### Crystals that contain magnesium and their volume per atom and effective electron mass

We look at the volume per atom and effective electron mass of 11 crystals that contain magnesium. The numbers are calculated, not measured. The method is LDA, and the program is SIESTA.

```
crystal             volume per atom (Å³)  electron mass (mₑ)
BaMg2Bi2 (P-3m1)                   32.57               0.052
CaMg2BiAs (P3m1)                   25.35               0.086
MgTe (wurtzite)                    32.92               0.161
Mg7ZnTe2Se6 (Amm2)                 26.76               0.173
Mg2GeSnN4 (Pc)                     12.76               0.206
Mg4AsBr4Cl (P-6)                   26.34               0.253
Ca3MgSe4 (Imm2)                    28.48               0.262
Mg2SiGeN4 (Pc)                     11.08               0.309
Mg2SiGeN4 (P2_1)                   11.08               0.319
NaMgBO3 (C2/c)                      9.62               0.462
MgS (Cmcm)                         18.93               0.475
```

The largest volume per atom in the table is that of MgTe. The smallest is that of NaMgBO3. Look at the volume per atom and the effective electron mass side by side. Where the volume per atom is larger, the effective electron mass is mostly smaller. Compare Ca3MgSe4 with CaMg2BiAs. The volume per atom of Ca3MgSe4 is larger, 28.48 Å³ against 25.35 Å³. But the effective electron mass of Ca3MgSe4 is larger, 0.262 mₑ against 0.086 mₑ. The mean volume per atom is 11.64 Å³ for the 3 crystals that contain germanium. It is 25.12 Å³ for the others.